**Lattice parameter a and density for crystals of the CdI2 type, as calculated**

Calculations with vdW-DF-cx in VASP give the lattice parameter a and density for the 8 crystals of the CdI2 type in the table below. Unlike the other columns, the mean atomic mass needs no calculation of this kind, since the formula alone fixes it.

```json
[
  {"crystal": "SiS2", "a (Å)": 3.2777, "mean atomic mass (u)": 31, "density (g/cm³)": 2.8},
  {"crystal": "SiO2", "a (Å)": 2.6914, "mean atomic mass (u)": 20, "density (g/cm³)": 3.4},
  {"crystal": "ZrS2", "a (Å)": 3.6330, "mean atomic mass (u)": 52, "density (g/cm³)": 3.9},
  {"crystal": "SiSe2", "a (Å)": 3.4860, "mean atomic mass (u)": 62, "density (g/cm³)": 4.8},
  {"crystal": "ZrSe2", "a (Å)": 3.7393, "mean atomic mass (u)": 83, "density (g/cm³)": 5.6},
  {"crystal": "SnSe2", "a (Å)": 3.8323, "mean atomic mass (u)": 92, "density (g/cm³)": 6.0},
  {"crystal": "HfSe2", "a (Å)": 3.7113, "mean atomic mass (u)": 112, "density (g/cm³)": 7.7},
  {"crystal": "PtSe2", "a (Å)": 3.7716, "mean atomic mass (u)": 118, "density (g/cm³)": 9.8}
]
```

The lattice parameter a is largest for SnSe2, at 3.8323 Å, and smallest for SiO2, at 2.6914 Å. On the whole, the mean atomic mass is higher where the lattice parameter a is larger, although this is a tendency and not a strict rule.

ZrS2 and SiSe2 go against the tendency. Although the lattice parameter a of ZrS2 is larger (3.6330 Å versus 3.4860 Å), its mean atomic mass is lower than that of SiSe2 (52 u versus 62 u). If we take the 3 crystals that contain silicon, their lattice parameter a averages 3.1517 Å. For the rest of the table the average is 3.7375 Å. Along SiO2 2.6914 Å, SiS2 3.2777 Å, SiSe2 3.4860 Å, where a single element moves down its group, the lattice parameter a increases steadily.